# Calculated volume per atom and bulk modulus of crystals of space group P4/mmm

For 10 crystals of space group P4/mmm we collect here the volume per atom and bulk modulus, obtained from calculations with PBEsol in VASP 6.6.1.

| crystal | volume per atom (Å³) | bulk modulus (GPa) |
|---|---|---|
| HfMoC2 | 11.073 | 302 |
| HfNbCN | 11.200 | 302 |
| PdIrSi2 | 13.485 | 215 |
| Sn2SbAs | 25.885 | 65 |
| BaMgS2 | 25.999 | 54 |
| In2TeSe | 27.015 | 52 |
| Sr2AsF | 25.471 | 48 |
| LiBi | 22.985 | 39 |
| NaPb3 | 28.476 | 38 |
| Tl3I2Br | 33.576 | 24 |

As a rule, crystals with a larger volume per atom tend to have a lower bulk modulus, though the tendency is not strict. A counterexample is provided by BaMgS2 and LiBi. With a volume per atom of 25.999 Å³, BaMgS2 lies above LiBi at 22.985 Å³, but its bulk modulus, at 54 GPa, is higher than the 39 GPa found for LiBi.